Point defects in crystals that contain sulfur and their change in volume per atom and distance to the site's neighbours

The following table contains calculated values: the change in volume per atom and distance to the site's neighbours of 8 point defects in crystals that contain sulfur, obtained with r2SCAN in VASP.

```
crystal     crystal structure                      defect  change in volume (%)  mean distance to neighbours (Å)
Zn5Se2S3                  R3m                     16.7% P                 0.169                            2.369
Cu2ZnSnS4                 I-4  Be-doped, cell of 32 atoms                -1.859                            2.154
AlGaCu2S4               I-42m                      25% Zn                 3.975                            2.338
Zn2SeS                  P-4m2   P-doped, cell of 32 atoms                 0.014                            2.304
Mg2InCuS4               I-42m  Mn-doped, cell of 32 atoms                 2.110                            2.401
BPS4                      I-4  Hg-doped, cell of 30 atoms                 6.085                            2.475
Zn5CdSe3S3               P3m1   P-doped, cell of 36 atoms                -0.017                            2.312
Zn2Cd2TeS3               P3m1                    12.5% In                 2.613                            2.629
```

As the change in volume per atom increases, the distance to the site's neighbours mostly increases too. Compare AlGaCu2S4 with 25% Zn with Mn-doped Mg2InCuS4. The change in volume per atom is larger for AlGaCu2S4 with 25% Zn (3.975 %, against 2.110 %), while the distance to the site's neighbours of AlGaCu2S4 with 25% Zn is smaller (2.338 Å, against 2.401 Å). Hg-doped BPS4 shows the largest change in volume per atom in the table (6.085 %), while the smallest belongs to Be-doped Cu2ZnSnS4 (-1.859 %).